**Computed formation energy and band gap across crystals of space group Cmmm**

The table below lists the formation energy and band gap of 9 crystals of space group Cmmm, all calculated with SCAN in VASP.

```
crystal    formation energy (eV/atom)  band gap (eV)
HfSiO4                        -3.2463          2.426
HfSnO4                        -2.8793          2.991
HfGeO4                        -2.8098          2.199
HfSi2SnO8                     -2.7688          3.620
HfGe2SnO8                     -2.3154          2.429
ZrGe2SnO8                     -2.2763          2.399
TiCO4                         -1.1355          0.000
TaAg                           0.3469          0.000
AgW                            0.7242          0.000
```

A tendency can be seen for the band gap to be smaller in crystals whose formation energy is higher. Compared with HfSiO4, HfSi2SnO8 has the higher formation energy (-2.7688 eV/atom against -3.2463 eV/atom). Even so, its band gap is larger: 3.620 eV against 2.426 eV. The 5 crystals that contain hafnium have a mean band gap of 2.733 eV, the others one of 0.600 eV.